## The minimum direct gaps of crystals that contain iodine from calculations

We use VASP with r2SCANh to calculate the minimum direct gaps of 6 crystals that contain iodine. The table shows the results. The calculations use crystal structures that we relax beforehand with r2SCAN. We obtain the mean atomic mass from the formula, not from the calculations.

| crystal | minimum direct gap (eV) | mean atomic mass (u) |
|---|---|---|
| CsMgI3 (P6_3/mmc) | 4.4 | 107.58 |
| CsMnI3 (P6_3/mmc) | 3.9 | 113.71 |
| Na2HgI4 (P-42m) | 2.9 | 107.74 |
| CsNiI3 (P6_3/mmc) | 2.5 | 114.46 |
| Ag2HgI4 (P-42m) | 2.0 | 131.99 |
| Cu2HgI4 (P-42m) | 1.3 | 119.33 |

Crystals with a larger minimum direct gap tend to have a lower mean atomic mass. The trend breaks for CsMnI3 and Na2HgI4. Although the minimum direct gap of CsMnI3 is larger (3.9 eV, compared with 2.9 eV for Na2HgI4), the mean atomic mass of CsMnI3 is higher (113.71 u, compared with 107.74 u). The minimum direct gap ranges from 1.3 eV for Cu2HgI4 up to 4.4 eV for CsMgI3.